### Table of distance to the site's neighbours and change in volume per atom for hafnium-doped crystals

This table gives the distance to the site's neighbours and change in volume per atom of 11 hafnium-doped crystals as calculated with SevenNet-l3i5 in SevenNet 0.13.0.

| crystal | crystal structure | defect | mean distance to neighbours (Å) | change in volume (%) |
|---|---|---|---|---|
| ZrTi2Ga4 | I4/mmm | Hf-doped, cell of 28 atoms | 2.7991 | -0.182 |
| V | bcc | Hf-doped, cell of 32 atoms | 2.7202 | 1.930 |
| GaP | zinc blende | Hf-doped, cell of 32 atoms | 2.4873 | 1.634 |
| InN | rock salt | Hf-doped, cell of 32 atoms | 2.2443 | -0.180 |
| LuYF6 | P2/m | Hf-doped, cell of 32 atoms | 2.1657 | 1.182 |
| Ba2Zr7O16 | R-3 | Hf-doped, cell of 25 atoms | 2.1110 | -0.542 |
| LaLuY2O6 | P3m1 | Hf-doped, cell of 30 atoms | 2.0965 | -1.478 |
| Zr3TiO8 | I-42m | Hf-doped, cell of 48 atoms | 2.0455 | -0.275 |
| Si3Ge2SnN8 | Pm | Hf-doped, cell of 28 atoms | 2.0367 | 4.906 |
| LiBiF6 | R-3 | Hf-doped, cell of 32 atoms | 2.0186 | 0.215 |
| TiSi2O6 | C222 | Hf-doped, cell of 36 atoms | 1.9386 | 1.641 |

Sorting by distance to the site's neighbours does not put the change in volume per atom values into any recognisable order. Although Hf-doped Zr3TiO8 (2.0455 Å) and Hf-doped Si3Ge2SnN8 (2.0367 Å) hardly differ in distance to the site's neighbours, the change in volume per atom is -0.275 % for the first and 4.906 % for the second. The 4 crystals that contain oxygen have a mean distance to the site's neighbours of 2.0479 Å, the others one of 2.3531 Å. The largest distance to the site's neighbours in this set belongs to Hf-doped ZrTi2Ga4 (2.7991 Å) and the smallest to Hf-doped TiSi2O6 (1.9386 Å).